Crystals of two elements and their maximum atomic spin moment, degree of spin polarisation near the Fermi level and density of states near the Fermi level

The table lists the maximum atomic spin moment, degree of spin polarisation near the Fermi level and density of states near the Fermi level of 13 crystals of two elements, calculated with LAK in VASP 6.6.1. All structures were first relaxed with r2SCAN, a method other than the one used here. The mean atomic mass follows from the formula alone and does not come from the calculations.

| crystal | structure | max. spin moment of an atom (μB) | mean atomic mass (u) | degree of spin polarisation (%) | DOS within 0.2 eV of the Fermi level (states/eV per atom) |
|---|---|---|---|---|---|
| NiAg9 | P-6m2 | 0.688 | 103 | 28.98 | 0.38 |
| CoSi | CsCl type | 1.015 | 44 | 46.42 | 0.11 |
| VO2 | rutile | 1.127 | 28 | 100.00 | 0.43 |
| NiPd3 | C2/c | 1.237 | 94 | 62.46 | 0.69 |
| CoRu3 | Pmm2 | 1.858 | 91 | 2.78 | 0.93 |
| Co7Ni | Pmm2 | 1.901 | 59 | 69.47 | 0.70 |
| Co5Pd | P-3m1 | 2.045 | 67 | 64.82 | 0.70 |
| InCo2 | P6_3/mmc | 2.074 | 78 | 64.55 | 0.67 |
| Fe2B | I4/mcm | 2.578 | 41 | 45.54 | 0.44 |
| Fe9Ni | P-6m2 | 2.856 | 56 | 77.12 | 1.01 |
| CrRh3 | Cu3Au type | 3.004 | 90 | 23.75 | 0.97 |
| Ag4Mo | I4/m | 3.010 | 105 | 5.21 | 0.40 |
| Mn2Sb | P4/nmm | 3.994 | 77 | 44.40 | 0.62 |

The mean atomic mass mostly decreases as the degree of spin polarisation near the Fermi level increases, so a higher degree of spin polarisation near the Fermi level usually means a lower mean atomic mass. A departure from this pattern appears for Co5Pd and Fe2B. The degree of spin polarisation near the Fermi level is higher for Co5Pd (64.82 %) than for Fe2B (45.54 %), yet the mean atomic mass is higher for Co5Pd (67 u) than for Fe2B (41 u). Across the table, the degree of spin polarisation near the Fermi level spans from 2.78 % for CoRu3 up to 100.00 % for VO2.